In this exercise we examine 17 point defects in crystals that contain rhodium. The table reports their distance to the site's neighbours and change in volume per atom, each calculated with PBE as implemented in VASP 6.6.1.

<table>
<tr><th>crystal</th><th>crystal structure</th><th>defect</th><th>mean distance to neighbours (Å)</th><th>change in volume (%)</th></tr>
<tr><td>PtRhO4</td><td>Cmmm</td><td>Fe-doped, cell of 24 atoms</td><td>1.9137</td><td>-2.599</td></tr>
<tr><td>Al2CuRh</td><td>P4/mmm</td><td>25% Fe</td><td>2.5234</td><td>-1.754</td></tr>
<tr><td>ScRh3B</td><td>Pm-3m</td><td>25% Ti</td><td>2.8555</td><td>-0.924</td></tr>
<tr><td>Rh2S3</td><td>R-3c</td><td>Ni-doped, cell of 30 atoms</td><td>2.3420</td><td>-0.567</td></tr>
<tr><td>AlAgRhRu</td><td>F-43m</td><td>Fe-doped, cell of 32 atoms</td><td>2.6820</td><td>-0.101</td></tr>
<tr><td>Co3Rh2Ru</td><td>P3m1</td><td>8.33% Ni</td><td>2.5861</td><td>0.103</td></tr>
<tr><td>Pt2Rh</td><td>CdI2 type</td><td>11.1% Pd, +1.5% biaxial strain in the (0001) plane</td><td>2.7944</td><td>0.112</td></tr>
<tr><td>Al2CoRh</td><td>P4/mmm</td><td>12.5% Ni</td><td>2.5137</td><td>0.288</td></tr>
<tr><td>Ti3Rh5</td><td>Pbam</td><td>5% Pd</td><td>2.7988</td><td>0.293</td></tr>
<tr><td>RhSi</td><td>P2_13</td><td>Ga-doped, cell of 32 atoms</td><td>2.5905</td><td>0.761</td></tr>
<tr><td>Rh2Ir</td><td>CdI2 type</td><td>25% Ag, −1.6% biaxial strain in the (0001) plane</td><td>2.7254</td><td>0.801</td></tr>
<tr><td>Co3RhSi4</td><td>R3</td><td>Ga-doped, cell of 32 atoms</td><td>2.6407</td><td>0.846</td></tr>
<tr><td>RhRu5</td><td>Pmm2</td><td>25% Ag</td><td>2.7288</td><td>0.917</td></tr>
<tr><td>Fe5CoRh4</td><td>P4/m</td><td>10% Pt</td><td>2.6964</td><td>1.688</td></tr>
<tr><td>YRh2</td><td>cubic Laves</td><td>25% La</td><td>3.1980</td><td>1.740</td></tr>
<tr><td>Al4Co3Rh</td><td>Im-3m</td><td>In-doped, cell of 32 atoms</td><td>2.5896</td><td>2.020</td></tr>
<tr><td>RhO2</td><td>P4_2/mnm</td><td>Cl-doped, cell of 24 atoms</td><td>2.2098</td><td>4.339</td></tr>
</table>

In this table, the distance to the site's neighbours and the change in volume per atom show no clear relation to each other. The largest change in volume per atom in the table belongs to Cl-doped RhO2 (4.339 %), the smallest to Fe-doped PtRhO4 (-2.599 %).